Calculated Debye temperature and density for crystals that contain niobium

Take 16 crystals that contain niobium. Their Debye temperature and density were worked out with r2SCAN in VASP, and that is what the table shows.

| crystal | structure | elastic Debye temperature (K) | density (g/cm³) |
|---|---|---|---|
| NbPt | Pmma | 361.6 | 14.75 |
| NbW2 | cubic Laves | 309.1 | 14.60 |
| Ta2NbGe3 | P-3m1 | 338.6 | 10.38 |
| Nb3Sb | Pm-3n | 390.6 | 9.05 |
| NbFeSb | half-Heusler | 411.3 | 8.65 |
| Nb3Si | Pm-3n | 407.8 | 7.56 |
| SrNb2PbO6 | Fm-3m | 415.2 | 7.22 |
| Nb4Co4Si3Ge | P-43m | 542.8 | 7.17 |
| TiNbN2 | Pmm2 | 782.5 | 6.79 |
| BaSrNb2O6 | Fm-3m | 538.7 | 6.24 |
| Ba2YNbO6 | Fm-3m | 501.0 | 6.06 |
| NbAl6W | Cmmm | 551.9 | 5.97 |
| TiNbB4 | P6/mmm | 1041.0 | 5.74 |
| NbAl5Ni2 | I4/mmm | 597.1 | 5.21 |
| Nb2O5 | Pmmn | 492.6 | 4.50 |
| Ca2NbAlO6 | Fm-3m | 752.8 | 4.36 |

If you sort by Debye temperature, the densities tend to drop as you go, so a higher Debye temperature mostly goes with a lower density. The tendency does not hold for every pair. TiNbN2 has the higher Debye temperature (782.5 K against 492.6 K for Nb2O5), yet its density of 6.79 g/cm³ is higher than that of Nb2O5, at 4.50 g/cm³. If you run down the column, TiNbB4 has the highest Debye temperature at 1041.0 K, and NbW2 has the lowest at 309.1 K.